I ran GFN1-xTB calculations in tblite for 8 bismuth-doped crystals that contain germanium, and the table gives the change in volume per atom, maximum gap near the Fermi level and distance to the site's neighbours that came out of them.

| crystal | crystal structure | defect | change in volume (%) | max. gap near the Fermi level (eV) | mean distance to neighbours (Å) |
|---|---|---|---|---|---|
| GeSiC2 | P-4m2 | Bi-doped, cell of 32 atoms | 2.8 | 2.028 | 2.31 |
| Si4GeC5 | P3m1 | Bi-doped, cell of 40 atoms | 2.3 | 2.038 | 2.23 |
| GeC | P6_3mc | Bi-doped, −2% biaxial strain in the (0001) plane, cell of 32 atoms | 2.3 | 1.144 | 2.25 |
| SiGe | Pmma | Bi-doped, cell of 32 atoms | 1.4 | 0.242 | 2.69 |
| Si7Ge3 | Cm | Bi-doped, cell of 30 atoms | 1.4 | 0.388 | 2.69 |
| Si5Ge3 | Cm | Bi-doped, cell of 32 atoms | 1.3 | 0.242 | 2.69 |
| Si3Ge5 | P3m1 | Bi-doped, cell of 72 atoms | 0.5 | 0.231 | 2.69 |
| Si8GeSn | R3m | Bi-doped, cell of 40 atoms | 0.3 | 0.272 | 2.66 |

- As a tendency, the distance to the site's neighbours falls as the maximum gap near the Fermi level rises in this table.
- Compare Bi-doped GeSiC2 with Bi-doped GeC. Although Bi-doped GeSiC2 has the larger maximum gap near the Fermi level, 2.028 eV against 1.144 eV, its distance to the site's neighbours of 2.31 Å is larger than that of Bi-doped GeC, 2.25 Å.
- The mean distance to the site's neighbours is 2.26 Å for the 3 crystals that contain carbon and 2.68 Å for all other crystals here.